The volumes per atom of 10 crystals of space group P4mm that contain carbon were computed at the PBE level with the unnamed plane-wave code. The table below collects the results. The column for mean atomic mass was derived from the chemical formula, not calculated.

| crystal | mean atomic mass (u) | volume per atom (Å³) |
|---|---|---|
| MgIr4C3 | 103.7 | 16.0 |
| WSi2C3 | 46.0 | 15.4 |
| B3C2Br | 22.7 | 14.2 |
| Be4Ga2C | 26.8 | 13.5 |
| Ti2C5 | 22.3 | 12.7 |
| TaMo2C3 | 68.1 | 12.4 |
| TiNi3C | 47.2 | 11.0 |
| Si3C4 | 18.9 | 10.5 |
| C | 12.0 | 9.0 |
| LiBC3 | 10.8 | 7.0 |

Of all entries, the volume per atom of MgIr4C3 was largest (16.0 Å³), and that of LiBC3 was smallest (7.0 Å³). A higher mean atomic mass generally went together with a larger volume per atom. TaMo2C3 and B3C2Br did not follow this tendency. TaMo2C3 had the higher mean atomic mass of the two (68.1 u against 22.7 u), but its volume per atom of 12.4 Å³ was smaller than the 14.2 Å³ of B3C2Br. Densities calculated with PBE are usually slightly too low because the volumes are usually slightly larger than measured.